### Crystals of space group I-4m2 that contain cadmium: band gap, volume per atom and formation energy

Table 1 lists the band gap, volume per atom and formation energy of 6 crystals of space group I-4m2 that contain cadmium, calculated at the PBEsol level with VASP 6.6.1.

| crystal | band gap (eV) | volume per atom (Å³) | formation energy (eV/atom) |
|---|---|---|---|
| MgCd4Se5 | 0.808 | 27.80 | -0.689 |
| Mg3Cd2O5 | 0.886 | 13.53 | -1.999 |
| MgCd4S5 | 1.346 | 24.33 | -0.778 |
| MgCd4Te5 | 0.934 | 34.05 | -0.466 |
| Cd5Te3Se2 | 0.443 | 31.75 | -0.439 |
| MgGaCd | 0.000 | 22.78 | 0.147 |

- Across the table, band gap and formation energy broadly move in opposite directions.
- One departure from this trend involves MgCd4S5 and Mg3Cd2O5: although the band gap of MgCd4S5 is larger (1.346 eV versus 0.886 eV), its formation energy, -0.778 eV/atom, is higher than that of Mg3Cd2O5, -1.999 eV/atom.
- Of all entries, MgGaCd has the highest formation energy (0.147 eV/atom) and Mg3Cd2O5 the lowest (-1.999 eV/atom).
- A steady rise of the formation energy is seen when one element is replaced by the next heavier one of its group: MgCd4S5 -0.778 eV/atom, MgCd4Se5 -0.689 eV/atom, MgCd4Te5 -0.466 eV/atom.